We have now calculated the density of states near the Fermi level, distance to the site's neighbours and change in volume per atom for 17 point defects in crystals that contain hydrogen, using PBEsol in VASP 6.6.1, and the results are collected in the table.

```
crystal   crystal structure                                                            defect  DOS within 0.4 eV of the Fermi level (states/eV per atom)  mean distance to neighbours (Å)  change in volume (%)
SrCuH3     cubic perovskite                                        Cd-doped, cell of 40 atoms                                                       0.06                            2.071                  4.12
ZrGaH3                 Cmcm                                         F-doped, cell of 30 atoms                                                       0.20                            2.187                  3.15
V2H                I4_1/amd                                                           12.5% N                                                       0.62                            1.897                  1.39
LuH2                 I4/mmm  Y-doped, −2% biaxial strain in the (001) plane, cell of 24 atoms                                                       0.19                            2.182                  0.95
Ba2CuH6                Cmce                                                           4.17% O                                                       0.17                            1.936                  0.91
NbH                  I4/mmm                                        Sb-doped, cell of 32 atoms                                                       0.55                            2.263                  0.82
ZrCoH3                 Cmcm                                                            25% Ni                                                       0.41                            1.726                  0.40
CaNiGeH              P4/nmm                                                          12.5% Ga                                                       0.38                            2.353                  0.09
TaVH                     Cm                                                          12.5% Nb                                                       0.62                            2.051                 −0.06
TiNbH4                 R-3m                                        Mo-doped, cell of 24 atoms                                                       0.37                            1.896                 −0.20
NaZnH3     cubic perovskite                                        Mg-doped, cell of 40 atoms                                                       0.04                            2.489                 −0.47
MnInH3                  R3m                                                            25% Fe                                                       0.38                            1.697                 −0.52
ZrH                P4_2/mmc                                                          12.5% Hf                                                       0.55                            2.003                 −0.64
ZrTiH4                 C2/m                                        Hf-doped, cell of 24 atoms                                                       0.33                            2.004                 −0.76
BaAlAgH6              F-43m                                        Zn-doped, cell of 36 atoms                                                       0.10                            1.885                 −0.81
TiH               rock salt                                        Fe-doped, cell of 32 atoms                                                       0.79                            1.983                 −2.53
GdH2               fluorite                                                            25% Lu                                                       0.35                            2.173                 −3.78
```

We see no clear relation between the density of states near the Fermi level and the distance to the site's neighbours in this table. At the top end of the density of states near the Fermi level column is Fe-doped TiH (0.79 states/eV per atom), and at the bottom end is Mg-doped NaZnH3 (0.04 states/eV per atom).